# Crystals of space group C2/m, with formation energy, maximum atomic spin moment and band gap on the k-point mesh

Calculated formation energy, maximum atomic spin moment and band gap on the k-point mesh are tabulated for 8 crystals of space group C2/m. Calculations were done with PBE+U in VASP 6.6.1. A gap below 0.1 eV counts as zero.

```
crystal     formation energy (eV/atom)  max. spin moment of an atom (μB)  gap on the k-point mesh (eV)
KLa2VO6                         -3.195                               0.0                          2.58
K4Co2NiO6                       -1.484                               1.8                          1.76
Mg3NiP2O9                       -2.768                               1.8                          3.81
BaV4O8                          -2.640                               1.9                          0.94
V3CoAg4O8                       -1.591                               2.7                          0.65
K4Fe2NiO6                       -1.546                               3.0                          2.18
V2CrFeO8                        -2.203                               4.3                          2.05
LiZr2MnF11                      -3.786                               4.7                          4.20
```

The largest band gap on the k-point mesh is found for LiZr2MnF11 (4.20 eV), the smallest for V3CoAg4O8 (0.65 eV). Where the formation energy is higher, the band gap on the k-point mesh is usually smaller. Compare K4Fe2NiO6 (formation energy -1.546 eV/atom, band gap on the k-point mesh 2.18 eV) with BaV4O8 (formation energy -2.640 eV/atom, band gap on the k-point mesh 0.94 eV). K4Fe2NiO6 has the higher formation energy, yet the larger band gap on the k-point mesh.